# Computed band gaps for a set of crystals that contain gallium

For 10 crystals that contain gallium, the band gaps were calculated with PBE using VASP, and the results are given below. The geometries are those obtained from an earlier relaxation with PBEsol. The column for the mean atomic mass is derived from the chemical formula of each crystal.

| crystal | structure | mean atomic mass (u) | band gap (eV) |
|---|---|---|---|
| AlGa3F12 | Im-3m | 29 | 4.6 |
| MnGaSe2Cl | P2/m | 64 | 0.0 |
| Y2AlGaPd8 | Cmmm | 94 | 0.0 |
| GaInAsN | P3m1 | 68 | 0.0 |
| LiGaS2 | Pca2_1 | 35 | 2.2 |
| Y2Al5GaN8 | P4/mmm | 31 | 1.8 |
| ZrGa2Cu | P4/nmm | 74 | 0.0 |
| AlGa4B3As4N4 | P3m1 | 43 | 0.0 |
| AlGa6As4P3 | R3m | 60 | 1.0 |
| AlGa2In3As3P3 | Cm | 69 | 0.3 |

A tendency is seen for the band gap to be smaller where the mean atomic mass is higher. One deviation is found for AlGa2In3As3P3 and AlGa4B3As4N4. The mean atomic mass is 69 u for AlGa2In3As3P3 and 43 u for AlGa4B3As4N4, while the band gap is 0.3 eV and 0.0 eV, so the band gap of AlGa2In3As3P3 is larger despite its higher mean atomic mass.